The band gaps of 12 crystals of space group P3m1 were calculated with PBEsol. The program was VASP 6.6.1. The results are in the table. Structure relaxation was done earlier, with LDA. Note the mean atomic mass column. It is taken from the formula, not from the calculations. A band gap from PBEsol is usually smaller than the measured one.

| crystal | mean atomic mass (u) | band gap (eV) |
|---|---|---|
| AlGa2N3 | 34.7 | 2.514 |
| Al2GaP3 | 36.1 | 1.381 |
| Al2AsP | 40.0 | 1.109 |
| AlGa2As3 | 65.2 | 0.868 |
| AlGaInAs3 | 72.7 | 0.307 |
| AlGa2Sb3 | 88.6 | 0.253 |
| Cd2TeSe | 107.8 | 0.242 |
| GaInBiAs | 117.1 | 0.000 |
| Hf2GeSnC2 | 95.4 | 0.000 |
| Si5Ge2Sn5 | 73.3 | 0.000 |
| MoSiC2 | 37.0 | 0.000 |
| Ta2GeSnC2 | 96.2 | 0.000 |

As a rule, the mean atomic mass is lower in the crystals whose band gap is larger. The rule is not strict. The trend has exceptions. One is AlGa2Sb3. Its band gap is 0.253 eV, above the 0.000 eV of MoSiC2. But its mean atomic mass, 88.6 u, is higher than the 37.0 u of MoSiC2. The tendency fails for Cd2TeSe and Si5Ge2Sn5 too. For Cd2TeSe, the band gap is 0.242 eV. For Si5Ge2Sn5, it is 0.000 eV. So Cd2TeSe has the larger band gap. But the mean atomic mass of Cd2TeSe is 107.8 u, and that of Si5Ge2Sn5 is 73.3 u. The mean atomic mass of Cd2TeSe is therefore higher.